### Density and volume per atom of crystals of space group R3m that contain phosphorus

For 8 crystals of space group R3m that contain phosphorus, the density and volume per atom were calculated with GFN1-xTB. The calculations were done in tblite. The table shows the results. The mean atomic mass follows from the formula alone. No calculation was needed for it.

| crystal | density (g/cm³) | volume per atom (Å³) | mean atomic mass (u) |
|---|---|---|---|
| In7AsP6 | 4.711 | 26.8 | 76 |
| AlIn3As2P2 | 4.803 | 25.2 | 73 |
| In4BAs2P3 | 4.876 | 24.3 | 71 |
| Al2In2As3P | 4.691 | 23.9 | 67 |
| Ga4In3P7 | 4.184 | 23.8 | 60 |
| Ga5In2P7 | 4.053 | 23.3 | 57 |
| AlGa4As3P2 | 4.293 | 22.9 | 59 |
| Al8P7N | 2.267 | 20.4 | 28 |

The columns for mean atomic mass and volume per atom show a trend. The volume per atom mostly increases as the mean atomic mass increases. Comparing AlGa4As3P2 and Ga5In2P7 shows an exception. The mean atomic mass is higher for AlGa4As3P2 (59 u) than for Ga5In2P7 (57 u). The volume per atom, however, is smaller for AlGa4As3P2 (22.9 Å³) than for Ga5In2P7 (23.3 Å³). Among these crystals, the volume per atom is largest for In7AsP6, with 26.8 Å³. It is smallest for Al8P7N, with 20.4 Å³. A mean volume per atom of 24.6 Å³ is found for the 5 crystals that contain arsenic. The remaining crystals give a mean of 22.5 Å³.